Crystals that contain phosphorus: volume per atom, estimated Vickers hardness and longitudinal speed of sound

Below are 9 crystals that contain phosphorus with their volume per atom, estimated Vickers hardness and longitudinal speed of sound. We computed them with GFN1-xTB, using tblite 0.8.0.

```
crystal             volume per atom (Å³)  estimated Vickers hardness (GPa)  longitudinal speed of sound (km/s)
Al5InAsP5 (R3)                      22.2                                 5                                6.08
AlInP2 (I-42d)                      23.7                                 5                                5.58
Al4As3P (Pm)                        21.5                                 5                                5.57
Al6GaBP8 (F-43m)                    20.4                                 6                                7.12
AlGa3In2As3P3 (P1)                  23.5                                 4                                4.76
AlGa3In2P6 (Pm)                     23.2                                 5                                5.47
In3AsP2 (Cc)                        27.0                                 3                                4.30
In5AsP4 (I-4)                       26.9                                 3                                4.44
Ga2In3P5 (Imm2)                     24.4                                 5                                5.12
```

A larger volume per atom tends to go with a lower longitudinal speed of sound. AlInP2 and AlGa3In2P6 break the trend. With 23.7 Å³, the volume per atom of AlInP2 is larger than the 23.2 Å³ of AlGa3In2P6. The longitudinal speed of sound of AlInP2 is higher, though: 5.58 km/s against 5.47 km/s. Crystals that contain aluminium (6 of them) average 22.4 Å³ in volume per atom, the rest 26.1 Å³.